**Computed mean nearest-neighbour distance and band gap for crystals that contain oxygen**

The table below lists the mean nearest-neighbour distance and band gap of 9 crystals that contain oxygen, all calculated with LAK in VASP.

| crystal | structure | mean nearest-neighbour distance (Å) | band gap (eV) |
|---|---|---|---|
| SrO | rock salt | 2.6032 | 3.836 |
| Y2O3 | P6/mmm | 2.3085 | 2.163 |
| BaSrZrHfO6 | F-43m | 2.2588 | 4.113 |
| CoPdO2 | R-3m | 1.9560 | 0.000 |
| PbO2 | Pa-3 | 2.2202 | 0.000 |
| Ce2HfO6 | P-3m1 | 2.2562 | 1.820 |
| Nb2O5 | C2/c | 1.8837 | 3.000 |
| HfO2 | P4_2/nmc | 2.0511 | 5.473 |
| Sc3InO | Pm-3m | 2.4383 | 0.000 |

For mean nearest-neighbour distance, the extremes are SrO (2.6032 Å), with the largest value, and Nb2O5 (1.8837 Å), with the smallest value. There is no obvious link between band gap and mean nearest-neighbour distance among these crystals.